The table below gives elastic constant C12 and Debye temperature for 11 crystals of four elements, calculated with MACE-MPA-0 using MACE.

| crystal | structure | C12 (GPa) | elastic Debye temperature (K) |
|---|---|---|---|
| Zr4Nb2CN5 | P-3m1 | 170.3 | 666 |
| Zr3NbC2N2 | R-3m | 158.2 | 674 |
| ZrTaNbRu3 | P4mm | 140.9 | 275 |
| YAl2BiO6 | P-3m1 | 130.8 | 478 |
| Hf2NbSiC4 | P3m1 | 113.7 | 312 |
| ErCoCuB2 | I-4m2 | 112.1 | 457 |
| ZrHgB2O6 | R-3 | 104.2 | 321 |
| TiAlNiAg | P4mm | 94.3 | 367 |
| Sr2HfFeO6 | Fm-3m | 77.5 | 430 |
| In3AgSe2N2 | P-4m2 | 34.3 | 229 |
| AlGa2InSb4 | R3m | 31.1 | 223 |

The highest elastic constant C12 here is that of Zr4Nb2CN5, 170.3 GPa, and the lowest is that of AlGa2InSb4, 31.1 GPa. Across the table, a higher elastic constant C12 tends to go with a higher Debye temperature.

Compare ZrTaNbRu3 with Sr2HfFeO6. Although ZrTaNbRu3 has the higher elastic constant C12 (140.9 GPa, against 77.5 GPa), its Debye temperature of 275 K is lower than the 430 K of Sr2HfFeO6. The mean elastic constant C12 is 145.8 GPa among the 4 crystals that contain niobium and 83.5 GPa among the others.